This table gathers 12 films with (110) faces and gives the work function and surface energy of each, as r2SCAN predicts them in VASP 6.6.1.

```
crystal        crystal structure    film  work function (eV)  surface energy (J/m²)
HfTaNbC3(110)               I4mm   6.7 Å                3.29                   1.59
YAg(110)               CsCl type  10.1 Å                3.34                   1.08
Na3Bi(110)                 Fm-3m   8.1 Å                3.59                   0.44
YHg(110)               CsCl type  15.6 Å                3.62                   1.02
Sc2PtIr(110)              P4/mmm   4.5 Å                3.69                   1.52
ScZn(110)              CsCl type   7.0 Å                4.01                   1.44
Nb8Au(110)                I4/mmm  20.5 Å                4.51                   2.64
Nb2Mo3(110)               I4/mmm   6.7 Å                4.60                   2.86
TiTa4Mo5(110)             P4/mmm   9.0 Å                4.68                   2.69
Si3C(110)                   Imm2   9.7 Å                4.68                   1.58
V2RuMo(110)              Heusler   8.5 Å                4.70                   3.03
CaB6(110)                  Pm-3m  11.7 Å                5.16                   3.14
```

The highest surface energy belongs to CaB6(110) (3.14 J/m²) and the lowest to Na3Bi(110) (0.44 J/m²). Crystals with a higher surface energy mostly have a larger work function as well. The trend does not hold for HfTaNbC3(110) and YHg(110). The surface energy of HfTaNbC3(110) (1.59 J/m²) exceeds that of YHg(110) (1.02 J/m²), while the work function of HfTaNbC3(110) (3.29 eV) is smaller than the 3.62 eV of YHg(110). The surface energy barely separates HfTaNbC3(110) (1.59 J/m²) from Si3C(110) (1.58 J/m²). The work function does, with 3.29 eV against 4.68 eV.